### Computed values for crystals of space group P-3m1 that contain silver: density and lattice parameter a

Calculated density and lattice parameter a are given for 9 crystals of space group P-3m1 that contain silver. The calculations were done with LDA in CP2K 2026.2. The mean atomic mass is fixed by the formula. It is not obtained from the calculations.

| crystal | density (g/cm³) | mean atomic mass (u) | a (Å) |
|---|---|---|---|
| KAgBr2 | 4.7 | 77 | 4.1810 |
| NaAgCl2 | 4.2 | 50 | 3.8955 |
| InAg | 9.3 | 111 | 3.1593 |
| AgSn | 8.9 | 113 | 3.0986 |
| Ag3Sb | 9.8 | 111 | 3.0687 |
| Ag3Sn | 10.0 | 111 | 3.0364 |
| InAg3 | 10.3 | 110 | 2.9665 |
| AlGaAg2O4 | 7.0 | 47 | 2.9072 |
| GaAg3 | 10.1 | 98 | 2.8791 |

At the top of the range in lattice parameter a stands KAgBr2, with 4.1810 Å. At the bottom stands GaAg3, with 2.8791 Å. Crystals with a larger lattice parameter a mostly have a lower density. This is a tendency, not a strict rule. Ag3Sb is an exception. Its lattice parameter a is larger than that of AlGaAg2O4 (3.0687 Å against 2.9072 Å). Yet its density, 9.8 g/cm³, is higher than that of AlGaAg2O4, 7.0 g/cm³.